Each row below is one of 10 point defects in crystals that contain nitrogen, with its distance to the site's neighbours and density of states near the Fermi level as calculated by Quantum ESPRESSO 7.5 using PBEsol.

```
crystal    crystal structure                                        defect  mean distance to neighbours (Å)  DOS within 0.4 eV of the Fermi level (states/eV per atom)
WMo3N4                 P-6m2                                         25% O                            2.391                                                       0.48
TaNbN2                 P-6m2                     P-doped, cell of 36 atoms                            2.332                                                       0.22
Hf5CN4                  R-3m                                         25% O                            2.317                                                       0.31
HfNb2CN2               P-3m1                                        25% Zr                            2.295                                                       0.33
Ti6CN5                  P2/m                                         10% P                            2.293                                                       0.38
WMoN2               P6_3/mmc                     O-doped, cell of 32 atoms                            2.228                                                       0.40
AlGaPN                  Pmm2                                         25% O                            2.216                                                       0.12
Sc2TiAgN4              P-6m2                                         25% C                            2.187                                                       0.37
HfTiN2                P4/mmm                     C-doped, cell of 32 atoms                            2.160                                                       0.39
Ti2NbN3                 Immm  25% W, −2% biaxial strain in the (010) plane                            2.137                                                       0.38
```

Among the crystals in the table, WMo3N4 with 25% O has the largest distance to the site's neighbours at 2.391 Å, and Ti2NbN3 with 25% W has the smallest at 2.137 Å. The density of states near the Fermi level does not follow the distance to the site's neighbours in any obvious pattern within this set.